### Band gap and ionisation energy of films with (110) faces

For 17 films with (110) faces, the table gives the band gap and ionisation energy as calculated with HSE03 using VASP 6.6.1. Before these calculations, the structures had been relaxed with PBE.

| crystal | crystal structure | film | band gap (eV) | ionisation energy (eV) |
|---|---|---|---|---|
| CsRbClF(110) | P4mm | 9.5 Å | 5.6 | 6.662 |
| Mg2As2O7(110) | C2/m | 15.5 Å | 4.8 | 8.738 |
| RbKIBr(110) | P4/mmm | 14.1 Å | 4.8 | 6.395 |
| Rb2KScH6(110) | Fm-3m | 13.0 Å | 3.7 | 5.230 |
| BN(110) | zinc blende | 7.7 Å | 3.6 | 7.359 |
| AlN(110) | zinc blende | 6.2 Å | 3.4 | 6.452 |
| MgO(110) | rock salt | 10.5 Å | 3.2 | 5.579 |
| CdBiS2Br(110) | C2/m | 7.8 Å | 2.7 | 6.729 |
| ZnGeP2(110) | I-42d | 3.9 Å | 1.8 | 6.079 |
| Li3As(110) | Fm-3m | 15.2 Å | 1.6 | 4.267 |
| Ga2SbP(110) | Pmn2_1 | 10.7 Å | 1.3 | 5.134 |
| InCuTe2(110) | I-42d | 8.9 Å | 1.3 | 5.183 |
| YScN2(110) | P4/mmm | 9.5 Å | 0.9 | 3.602 |
| GaSb(110) | zinc blende | 13.2 Å | 0.9 | 4.764 |
| GePbSe2(110) | P4/mmm | 9.0 Å | 0.9 | 4.734 |
| InSb(110) | zinc blende | 14.1 Å | 0.8 | 4.795 |
| Mg4SnPb(110) | – | 10 Å, Sn at the surface | 0.3 | 3.701 |

- At 5.6 eV, the band gap of CsRbClF(110) is the largest in the table. That of Mg4SnPb(110), at 0.3 eV, is the smallest.
- Crystals with a higher ionisation energy tend to have a larger band gap, though not in every case.
- Compared with Rb2KScH6(110), CdBiS2Br(110) has the higher ionisation energy (6.729 eV against 5.230 eV) and still the smaller band gap (2.7 eV against 3.7 eV).
- The ionisation energy hardly separates Rb2KScH6(110) from Ga2SbP(110) (5.230 eV against 5.134 eV), while the band gap does (3.7 eV against 1.3 eV).
- A mean band gap of 4.7 eV holds for the 3 crystals that contain rubidium, and one of 2.0 eV for the others.